Results for crystals that contain niobium: elastic constant C12, Debye temperature and Poisson's ratio

The table below lists the elastic constant C12, Debye temperature and Poisson's ratio of 10 crystals that contain niobium, calculated with PET-OMat-S in UPET.

| crystal | structure | C12 (GPa) | elastic Debye temperature (K) | Poisson's ratio |
|---|---|---|---|---|
| NbGa12 | Im-3 | 53.8 | 202 | 0.381 |
| ZrTaNb2N4 | P4mm | 281.4 | 493 | 0.336 |
| HfTaNb2N4 | P4mm | 283.7 | 464 | 0.334 |
| TiTaNb2N4 | P4mm | 284.4 | 542 | 0.321 |
| NaLiTaNbS6 | R3 | 33.0 | 239 | 0.316 |
| NbSiC2 | R3m | 107.3 | 580 | 0.313 |
| ZrTiNbN3 | P3m1 | 160.4 | 633 | 0.297 |
| NbW7C8 | Fm-3m | 203.0 | 536 | 0.293 |
| Sr2TiNbO6 | P4/mmm | 90.7 | 586 | 0.270 |
| Nb4C5 | I4/m | 101.3 | 682 | 0.240 |

There is a broad tendency for a higher Debye temperature to go with a lower Poisson's ratio. ZrTaNb2N4 and NaLiTaNbS6 go against this tendency. ZrTaNb2N4 has the higher Debye temperature (493 K against 239 K), yet its Poisson's ratio is higher (0.336 against 0.316). Averaged over the 3 crystals that contain carbon, the Debye temperature is 599 K. The remaining crystals average 451 K. The Debye temperature decreases at each step along TiTaNb2N4 542 K, ZrTaNb2N4 493 K, HfTaNb2N4 464 K, in which a single element is replaced by the next one down its group. Of the crystals listed, Nb4C5 has the highest Debye temperature (682 K) and NbGa12 the lowest (202 K). Calculations of this kind do not show whether all of these crystals can be made, and some of them exist only on paper.